The table below lists elastic constant C13, shear modulus and elastic constant C44 for 10 crystals of space group P3m1 that contain phosphorus, calculated with MACE-MPA-0 in MACE.

<table>
<tr><th>crystal</th><th>C13 (GPa)</th><th>shear modulus (GPa)</th><th>C44 (GPa)</th></tr>
<tr><td>Ga2BP3</td><td>51</td><td>43.0</td><td>41</td></tr>
<tr><td>Al4B4As3P5</td><td>63</td><td>39.9</td><td>36</td></tr>
<tr><td>Al2Ga4As5P</td><td>41</td><td>35.4</td><td>29</td></tr>
<tr><td>AlInP2</td><td>44</td><td>35.3</td><td>31</td></tr>
<tr><td>Al6As5P</td><td>53</td><td>35.2</td><td>30</td></tr>
<tr><td>In6AsP5</td><td>41</td><td>27.0</td><td>23</td></tr>
<tr><td>ZnSnAsP</td><td>22</td><td>21.7</td><td>14</td></tr>
<tr><td>SrCd2SbP</td><td>24</td><td>21.1</td><td>21</td></tr>
<tr><td>BaCd2SbP</td><td>28</td><td>20.9</td><td>21</td></tr>
<tr><td>CaCd2SbP</td><td>25</td><td>20.5</td><td>21</td></tr>
</table>

Sorting by elastic constant C44 roughly sorts by elastic constant C13 as well, with a higher elastic constant C44 usually meaning a higher elastic constant C13. Ga2BP3 and Al4B4As3P5 do not fit the tendency. The elastic constant C44 of Ga2BP3 is higher (41 GPa against 36 GPa), while its elastic constant C13 is lower (51 GPa against 63 GPa). The substitution series CaCd2SbP 25 GPa, SrCd2SbP 24 GPa, BaCd2SbP 28 GPa shows no steady direction in elastic constant C13. The highest elastic constant C13 in the table belongs to Al4B4As3P5 (63 GPa), the lowest to ZnSnAsP (22 GPa).